Calculations with r2SCAN in VASP 6.6.1 were carried out for 14 crystals of space group P-3m1. The table gives the resulting elastic constant C12 and shear modulus. Mean atomic masses are included for reference. They follow from the formula and are not outputs of the calculations.

| crystal | C12 (GPa) | mean atomic mass (u) | shear modulus (GPa) |
|---|---|---|---|
| KTlI2 | 11.51 | 124.32 | 6 |
| SnPb2Se3 | 25.76 | 128.34 | 30 |
| SrCd2Sb2 | 28.78 | 111.19 | 21 |
| SnPb2S3 | 30.15 | 104.88 | 33 |
| Sn3SeS2 | 30.44 | 83.20 | 32 |
| SrMg2P2 | 34.21 | 39.64 | 45 |
| GeSn | 35.68 | 95.67 | 26 |
| AlGaCu2O4 | 87.32 | 35.97 | 75 |
| Ta2NbP3 | 109.46 | 91.29 | 92 |
| YBiO3 | 138.91 | 69.18 | 38 |
| ZrTaC2 | 142.47 | 74.05 | 207 |
| Hf2SeN2 | 143.26 | 92.79 | 90 |
| AlIn2N3 | 144.25 | 49.77 | 121 |
| Nb4W5 | 195.80 | 143.42 | 92 |

A higher elastic constant C12 mostly goes together with a higher shear modulus in this table. One departure from the trend concerns GeSn and SnPb2S3. With an elastic constant C12 of 35.68 GPa, GeSn lies above SnPb2S3 at 30.15 GPa, but its shear modulus, 26 GPa, is lower than that of SnPb2S3, 33 GPa.